Calculations with PBE in VASP 6.6.1 supply the band gap and mean nearest-neighbour distance of 10 films that contain indium, which the following table sets side by side.

| crystal | crystal structure | film | band gap (eV) | mean nearest-neighbour distance (Å) |
|---|---|---|---|---|
| La9Mg2In(111) | – | 9 Å, Mg at the surface | 0.000 | 3.4648 |
| InSb(010) | Pmmn | 6.1 Å | 0.000 | 2.9782 |
| InAg3(11-20) | P-6m2 | 6.1 Å | 0.000 | 2.8458 |
| Mg3Zn5In2(100) | – | 8 Å, In at the surface | 0.000 | 2.7779 |
| InAs(110) | zinc blende | 13.1 Å | 0.498 | 2.6625 |
| Sc3In2N5(010) | Immm | 6.9 Å | 1.205 | 2.2449 |
| In2CS(11-20) | R3m | 3.8 Å | 1.013 | 2.2342 |
| Y2ScInN4(010) | Cm | 5.1 Å | 0.000 | 2.2039 |
| GdInN2(11-20) | R-3m | 3.5 Å | 0.266 | 2.1572 |
| NaInF4(11-20) | R-3m | 3.9 Å | 4.776 | 2.1145 |

The table shows an opposing tendency: a larger mean nearest-neighbour distance usually goes with a smaller band gap. The trend does not hold for InAs(110) and Y2ScInN4(010). The mean nearest-neighbour distance of InAs(110) (2.6625 Å) exceeds that of Y2ScInN4(010) (2.2039 Å), while the band gap of InAs(110) (0.498 eV) is larger than the 0.000 eV of Y2ScInN4(010). Compare Sc3In2N5(010) with GdInN2(11-20) and the rule fails again. The mean nearest-neighbour distance is larger for Sc3In2N5(010), 2.2449 Å rather than 2.1572 Å. The band gap, however, is larger for Sc3In2N5(010): 1.205 eV, where GdInN2(11-20) has 0.266 eV.